We calculated formation energy and volume per atom for 8 crystals of space group C2/m that contain selenium. The method was PBE+D3(BJ). The program was VASP 6.6.1. The results are listed below.

```
crystal       formation energy (eV/atom)  volume per atom (Å³)
HgPSe3                            −0.092                25.070
Bi2Sb4Te6Se3                      −0.228                30.395
Bi4TeSe5                          −0.349                29.109
Pt5Se8S2                          −0.390                19.367
Pt2Se3S                           −0.390                19.292
Sn3Se4S2                          −0.419                24.610
NbWSeS3                           −0.954                18.668
ZrHf2Se6                          −1.338                24.257
```

The formation energy ranges from −1.338 eV/atom for ZrHf2Se6 to −0.092 eV/atom for HgPSe3. Crystals with a higher formation energy mostly have a larger volume per atom as well. Pt2Se3S and ZrHf2Se6 are one exception to this. The formation energy of Pt2Se3S is higher (−0.390 eV/atom against −1.338 eV/atom). Its volume per atom is smaller (19.292 Å³ against 24.257 Å³).